For each of 10 point defects in crystals that contain oxygen, the following table gives the change in volume per atom and gap between filled and empty levels as calculated with PBEsol in the unnamed plane-wave code.

```json
[
  {"crystal": "NaHO", "crystal structure": "P2_1/m", "defect": "6.25% Ba", "change in volume (%)": 12.052, "gap between filled and empty levels (eV)": 0.0},
  {"crystal": "ZnGa2O4", "crystal structure": "spinel", "defect": "Bi-doped, cell of 28 atoms", "change in volume (%)": 6.687, "gap between filled and empty levels (eV)": 0.0},
  {"crystal": "Ba2SnO4", "crystal structure": "I4/mmm", "defect": "Se-doped, cell of 35 atoms", "change in volume (%)": 5.750, "gap between filled and empty levels (eV)": 2.2},
  {"crystal": "ScAlIn2O6", "crystal structure": "R3", "defect": "Sn-doped, cell of 40 atoms", "change in volume (%)": 3.397, "gap between filled and empty levels (eV)": 0.0},
  {"crystal": "HfO2", "crystal structure": "P2_1/c", "defect": "As-doped, cell of 24 atoms", "change in volume (%)": 2.893, "gap between filled and empty levels (eV)": 0.5},
  {"crystal": "LuVO4", "crystal structure": "I4_1/amd", "defect": "S-doped, cell of 36 atoms", "change in volume (%)": 2.798, "gap between filled and empty levels (eV)": 2.2},
  {"crystal": "TiO2", "crystal structure": "Imma", "defect": "Er-doped, +3% biaxial strain in the (100) plane, cell of 30 atoms", "change in volume (%)": 2.026, "gap between filled and empty levels (eV)": 0.4},
  {"crystal": "Mg5ZnO6", "crystal structure": "Amm2", "defect": "Na-doped, cell of 48 atoms", "change in volume (%)": 0.751, "gap between filled and empty levels (eV)": 0.0},
  {"crystal": "BaNiO2", "crystal structure": "Cmcm", "defect": "12.5% Al", "change in volume (%)": 0.264, "gap between filled and empty levels (eV)": 0.0},
  {"crystal": "BaTiO3", "crystal structure": "Amm2", "defect": "25% Lu", "change in volume (%)": -2.751, "gap between filled and empty levels (eV)": 0.0}
]
```

With 12.052 %, NaHO with 6.25% Ba shows the largest change in volume per atom in the table, while the smallest change in volume per atom, -2.751 %, belongs to BaTiO3 with 25% Lu. Comparing the change in volume per atom with the gap between filled and empty levels across the table reveals no systematic trend.